## Films with (110) faces that contain selenium: electron affinity, band gap and surface energy

The table below gives the calculated electron affinity, band gap and surface energy of 16 films with (110) faces that contain selenium, obtained with r2SCAN in the unnamed plane-wave code.

| crystal | crystal structure | film | electron affinity (eV) | band gap (eV) | surface energy (J/m²) |
|---|---|---|---|---|---|
| Rb2Se(110) | antifluorite | 17.2 Å | 1.5 | 2.0 | 0.24 |
| KNaSe(110) | half-Heusler | 7.7 Å | 1.8 | 2.2 | 0.27 |
| BaSe(110) | rock salt | 11.6 Å | 2.0 | 1.9 | 0.69 |
| La2SeNF(110) | C2/m | 11.4 Å | 2.3 | 2.3 | 0.92 |
| Pb2SeS(110) | P4mm | 18.4 Å | 3.3 | 1.3 | 0.21 |
| AlAgSe2(110) | I-42d | 4.3 Å | 3.4 | 3.0 | 0.37 |
| PbSe(110) | rock salt | 8.6 Å | 3.4 | 1.4 | 0.30 |
| BeSe(110) | zinc blende | 9.2 Å | 3.5 | 2.7 | 0.57 |
| CdSn4Se5(110) | I4/m | 13.2 Å | 3.8 | 0.6 | 0.19 |
| BiAsSe(110) | Pnma | 8.7 Å | 3.8 | 1.1 | 0.26 |
| CuBSe2(110) | I-42d | 7.4 Å | 3.9 | 1.3 | 0.29 |
| CdSe(110) | rock salt | 4.0 Å | 4.2 | 1.3 | 0.41 |
| HfCu2Se3(110) | C2/m | 3.7 Å | 4.3 | 1.3 | 0.40 |
| Cd2SeS(110) | P4/mmm | 5.5 Å | 4.4 | 1.1 | 0.30 |
| InAgSe2(110) | I-42d | 10.7 Å | 4.6 | 1.3 | 0.35 |
| SnSeS(110) | Imma | 13.3 Å | 5.3 | 0.8 | 0.33 |

On the whole, the electron affinity is smaller where the band gap is larger. The tendency does not hold for InAgSe2(110) against CdSn4Se5(110): the band gap is larger for InAgSe2(110) (1.3 eV against 0.6 eV), whereas its electron affinity is larger (4.6 eV against 3.8 eV). Averaged over the 3 crystals that contain sulfur, the electron affinity is 4.3 eV. For the others it is 3.3 eV.